# Calculated band gap, formation energy and effective hole mass for crystals of four elements

For 11 crystals of four elements I computed the band gap, formation energy and effective hole mass using vdW-DF-cx as implemented in SIESTA. The values are collected below.

```
crystal	band gap (eV)	formation energy (eV/atom)	hole mass (mₑ)
Li2TiWO6 (R3)	2.824	-2.69	1.862
Na5InSe2S2 (P2_1)	1.725	-1.14	0.605
CsYHgSe3 (Cmcm)	1.539	-1.44	0.427
TiBN2Cl (I-4m2)	1.269	-1.17	0.773
MgCdGe2P4 (I-4)	1.155	-0.17	0.225
YScIn2N4 (R3m)	1.070	-1.13	0.423
HfGeSn2O8 (Immm)	0.971	-2.22	1.695
GaAsP2S6 (R3)	0.759	-0.38	0.889
TaPb2SbO6 (Pmm2)	0.629	-1.81	1.225
BaCa3Pd2O6 (C2)	0.459	-2.32	1.881
GaIn3Se3S (P3m1)	0.328	-0.55	0.118
```

The band gap ranges from 0.328 eV for GaIn3Se3S to 2.824 eV for Li2TiWO6. The formation energy and the band gap appear unrelated here.